## Electron affinity, band gap and ionisation energy of films that contain selenium

Below are the electron affinity, band gap and ionisation energy of 16 films that contain selenium. All values come from PBE+D3(BJ) calculations run in VASP 6.6.1. Before these calculations, all structures had been relaxed with PBEsol.

| crystal | crystal structure | film | electron affinity (eV) | band gap (eV) | ionisation energy (eV) |
|---|---|---|---|---|---|
| TlCuSe2(110) | I-42d | 8.3 Å | 4.68 | 0.2 | 4.88 |
| ZnHg2Te2Se(100) | Imm2 | 6.6 Å | 4.19 | 0.8 | 4.99 |
| ZnCd2SeS2(100) | Imm2 | 4.1 Å | 3.63 | 2.2 | 5.84 |
| Cd3Te2Se(100) | I-4m2 | 4.5 Å | 3.55 | 1.8 | 5.35 |
| ZnCd4Se3S2(100) | Imm2 | 8.3 Å | 4.16 | 1.7 | 5.81 |
| GaCuSe2(110) | I-42d | 7.9 Å | 4.00 | 1.1 | 5.12 |
| Cd5TeSeS3(11-20) | R3m | 8.5 Å | 4.15 | 1.5 | 5.62 |
| InAgSe2(100) | P4/nmm | 7.9 Å | 4.48 | 0.2 | 4.64 |
| Zn3BeSeS3(11-20) | P3m1 | 7.5 Å | 3.19 | 2.8 | 5.95 |
| Sn2SeS3(110) | Imm2 | 10.5 Å | 5.12 | 0.7 | 5.83 |
| CdSe(110) | zinc blende | 10.8 Å | 4.34 | 1.3 | 5.63 |
| NaLiAl2Se4(110) | C222_1 | 13.2 Å | 3.02 | 2.4 | 5.46 |
| Zn3SeS2(11-20) | P3m1 | 5.8 Å | 3.59 | 2.3 | 5.84 |
| Zn3Hg2SeS4(11-20) | R3m | 7.9 Å | 4.26 | 1.6 | 5.91 |
| ZnSe(10-10) | wurtzite | 13.8 Å | 3.93 | 1.7 | 5.61 |
| Zn2SeS(11-20) | R3m | 3.9 Å | 3.22 | 2.7 | 5.89 |

Zn3BeSeS3(11-20) has the highest ionisation energy, 5.95 eV, while InAgSe2(100) has the lowest, 4.64 eV. The ionisation energy and the band gap tend to rise together: a higher ionisation energy usually goes with a larger band gap. The tendency does not hold for Sn2SeS3(110) and Cd3Te2Se(100). Although the ionisation energy of Sn2SeS3(110), 5.83 eV, is higher than that of Cd3Te2Se(100), 5.35 eV, its band gap of 0.7 eV is smaller than the 1.8 eV of Cd3Te2Se(100). Splitting the table gives a mean ionisation energy of 5.84 eV for the 8 crystals that contain sulfur and 5.21 eV for all others.